**Calculated electron affinity, band gap and ionisation energy for films that contain nitrogen**

Electron affinity, band gap and ionisation energy of 21 films that contain nitrogen, from PBE calculations in SIESTA. The structures used had been relaxed with PBEsol.

```
crystal            crystal structure                    film  electron affinity (eV)  band gap (eV)  ionisation energy (eV)
AlGaAsN(11-20)                  P3m1                   5.3 Å                    4.37            0.6                     5.0
ZnSiN2(100)                   Pna2_1                  13.1 Å                    3.27            2.2                     5.5
YScAlN3(11-20)                  P3m1                   8.0 Å                    2.19            0.7                     2.9
ScAl2N3(10-10)                     –  8 Å, Sc at the surface                    1.27            1.9                     3.2
InN(10-10)                  wurtzite                  15.3 Å                    4.74            0.2                     5.0
AlN(11-20)                  wurtzite                   7.8 Å                    2.79            2.8                     5.6
Sc2InN3(010)                    Immm                   9.1 Å                    2.66            1.2                     3.9
Sc3Ga2N5(110)                 I4/mmm                   6.6 Å                    2.89            0.8                     3.7
YAl2InN4(11-20)                  R3m                   4.7 Å                    3.11            1.0                     4.1
NaScZn4N4(100)                  P2/m                  17.3 Å                    2.31            1.1                     3.4
YSc2N3(110)                   I4/mmm                   4.6 Å                    2.33            0.3                     2.7
ScAl2Ga3N6(10-10)               P31m                   4.8 Å                    3.86            1.8                     5.6
Ca3BN3(110)                   P4/mmm                   5.0 Å                    1.29            1.1                     2.4
In3AsPN(11-20)                  P3m1                   4.0 Å                    3.45            1.7                     5.1
Sb3N5(001)                      Cmcm                  10.4 Å                    5.38            0.2                     5.6
Sc3InN4(11-20)                  R-3m                   8.0 Å                    2.89            0.5                     3.4
Y2Sc2InN5(110)                  I4mm                   9.4 Å                    2.28            0.9                     3.2
Sc3AlInN5(110)                  I4mm                   8.9 Å                    2.77            0.8                     3.6
GaInN2(010)                   Pmc2_1                  11.7 Å                    4.29            0.6                     4.9
ScAlN2(10-10)                   R-3m                   4.4 Å                    3.06            0.2                     3.2
ZnGeN2(100)                   Pna2_1                   8.2 Å                    4.01            1.3                     5.3
```

Sb3N5(001) has the largest electron affinity (5.38 eV), and ScAl2N3(10-10) has the smallest electron affinity (1.27 eV). On the whole, the larger the electron affinity, the higher the ionisation energy.

GaInN2(010) and AlN(11-20) go against this. GaInN2(010) has the larger electron affinity (4.29 eV against 2.79 eV) but a lower ionisation energy (4.9 eV against 5.6 eV). The same holds for ScAlN2(10-10) against Sc2InN3(010), where the electron affinity is larger for ScAlN2(10-10) (3.06 eV against 2.66 eV) while the ionisation energy is lower (3.2 eV against 3.9 eV). Electron affinity hardly separates AlN(11-20) and Sc3AlInN5(110) (2.79 eV, 2.77 eV), but ionisation energy does (5.6 eV, 3.6 eV). Crystals that contain scandium (11 of them) average 2.59 eV in electron affinity, against 3.67 eV for the others.